Calculated density of states near the Fermi level and mean nearest-neighbour distance for crystals of three elements

The table lists 12 crystals of three elements with their density of states near the Fermi level and mean nearest-neighbour distance. We calculated these values with r2SCAN, using VASP. We list the mean atomic mass for reference. It derives from the formula, not from the calculations.

```
crystal   structure  DOS within 0.2 eV of the Fermi level (states/eV per atom)  mean atomic mass (u)  mean nearest-neighbour distance (Å)
TaNbN2         Pmm2                                                        0.0                  75.5                                2.220
GePb5C4        Imm2                                                        0.1                 115.7                                2.353
SiSn2C        P-4m2                                                        0.1                  69.4                                2.348
TiNb4N5        C2/m                                                        0.4                  49.0                                2.152
ScSn3As4      Pm-3m                                                        0.2                  87.6                                2.848
CoPdSi4      P4/mmm                                                        0.2                  46.3                                2.338
AlGa2Sb3       C2/m                                                        0.3                  88.6                                2.850
Mg2TlCd       F-43m                                                        0.4                  91.3                                3.120
RuMo2Si6      P-3m1                                                        0.5                  51.3                                2.458
Sr3Ni2O5       Immm                                                        0.2                  46.0                                2.100
Nb4CN3         Cmmm                                                        0.4                  53.2                                2.181
NiRuGe2      P4/mmm                                                        0.5                  76.3                                2.559
```

- We observe a positive trend between the mean atomic mass and the mean nearest-neighbour distance. Exceptions may occur.
- Compare TaNbN2 with RuMo2Si6. The mean atomic mass is higher for TaNbN2 (75.5 u against 51.3 u). The mean nearest-neighbour distance is smaller for TaNbN2 (2.220 Å against 2.458 Å).
- The mean nearest-neighbour distance reaches its maximum of 3.120 Å for Mg2TlCd. Its minimum, 2.100 Å, belongs to Sr3Ni2O5.